### Lattice parameter a and density of crystals of space group Fm-3m that contain oxygen

The 10 crystals of space group Fm-3m that contain oxygen in the table below were treated with r2SCAN in VASP 6.6.1, and their calculated lattice parameter a and density are listed.

```
crystal	a (Å)	density (g/cm³)
Ba2TaSbO6	8.513	7.25
Sr2HfPbO6	8.331	7.55
CaPb2TeO6	8.264	7.98
Ba2ZnTeO6	8.147	6.92
Ba2MgWO6	8.130	7.15
Li2NbBiO6	8.026	5.29
Sr2VInO6	7.973	5.73
Sr2MgWO6	7.912	6.43
Ca2MgWO6	7.794	5.39
Ba2TiSiO6	7.775	6.31
```

A higher density is, on the whole, accompanied by a larger lattice parameter a. The comparison of Ba2TiSiO6 with Li2NbBiO6 runs counter to this trend. Although Ba2TiSiO6 has the higher density of the two (6.31 g/cm³ against 5.29 g/cm³), its lattice parameter a is smaller (7.775 Å against 8.026 Å). The same holds for CaPb2TeO6 relative to Ba2TaSbO6. Although the density of CaPb2TeO6 (7.98 g/cm³) is higher than that of Ba2TaSbO6 (7.25 g/cm³), the lattice parameter a of CaPb2TeO6 (8.264 Å) is smaller than that of Ba2TaSbO6 (8.513 Å).